Calculations with r2SCAN+D4, run in the unnamed plane-wave code, provide the maximum gap near the Fermi level and change in volume per atom of the 8 point defects in crystals that contain silver listed below.

```json
[
  {"crystal": "Ag2O3", "crystal structure": "Fdd2", "defect": "12.5% In", "max. gap near the Fermi level (eV)": 0.4, "change in volume (%)": 0.63},
  {"crystal": "AlAgO2", "crystal structure": "R-3m", "defect": "Ga-doped, cell of 28 atoms", "max. gap near the Fermi level (eV)": 1.8, "change in volume (%)": 1.22},
  {"crystal": "InAgS2", "crystal structure": "Pna2_1", "defect": "Br-doped, cell of 32 atoms", "max. gap near the Fermi level (eV)": 0.9, "change in volume (%)": 2.59},
  {"crystal": "AlAgSeS", "crystal structure": "R3m", "defect": "25% Zn, +3% biaxial strain in the (0001) plane", "max. gap near the Fermi level (eV)": 0.2, "change in volume (%)": 0.04},
  {"crystal": "Ag3AsS4", "crystal structure": "Pmn2_1", "defect": "Te-doped, cell of 32 atoms", "max. gap near the Fermi level (eV)": 0.7, "change in volume (%)": 2.61},
  {"crystal": "Al2CuAgTe4", "crystal structure": "I-4", "defect": "S-doped, cell of 32 atoms", "max. gap near the Fermi level (eV)": 1.6, "change in volume (%)": -2.31},
  {"crystal": "Ag3SO4F", "crystal structure": "P-43m", "defect": "Cd-doped, cell of 36 atoms", "max. gap near the Fermi level (eV)": 1.0, "change in volume (%)": 0.71},
  {"crystal": "AgGaS2", "crystal structure": "I-42d", "defect": "6.25% In", "max. gap near the Fermi level (eV)": 1.5, "change in volume (%)": 0.85}
]
```

The extremes of the maximum gap near the Fermi level in this set are Ga-doped AlAgO2, at 1.8 eV, and AlAgSeS with 25% Zn, at 0.2 eV, the former being the largest and the latter the smallest. The values of the change in volume per atom and the maximum gap near the Fermi level vary independently of each other in this table, as far as can be seen.